## Table of band gaps for crystals that contain selenium

The following table reports calculated band gaps for 10 crystals that contain selenium. The calculations were made with B3LYP, and VASP 6.6.1 was used throughout. The crystal structures had previously been relaxed with HSE06, and these calculations were made on the relaxed structures. Unlike the other columns, the mean atomic mass requires no calculation, being fixed by the formula.

```
crystal,band gap (eV),mean atomic mass (u)
CuBSeS (I2_12_12_1),3.12,46
CuBSeS (P-4),3.12,46
CuBSe2 (I-42d),2.94,58
In2SeS4 (I4/m),3.13,62
In6Te2SeS12 (I4/m),2.82,67
CdAg2SiSe2S2 (C2),2.03,72
ZnBePbSe3 (P3m1),1.25,86
MgZnPbSe3 (P3m1),2.25,89
ZnSnPbSe3 (P3m1),1.66,105
ZnHgPbSe3 (P3m1),1.61,118
```

At the upper end of the range in band gap stands In2SeS4, with 3.13 eV. At the lower end stands ZnBePbSe3, with 1.25 eV. A tendency is apparent: the mean atomic mass is mostly lower in those crystals where the band gap is larger. Compare ZnSnPbSe3 and ZnBePbSe3: the band gap is larger for ZnSnPbSe3 (1.66 eV against 1.25 eV), whereas the mean atomic mass of ZnSnPbSe3 is higher (105 u against 86 u). This does not follow the tendency. The mean band gap is 1.69 eV for the 4 crystals that contain lead, as against 2.86 eV for the rest of the table. These calculations leave open whether every crystal listed can be synthesised. Several of them exist only on paper.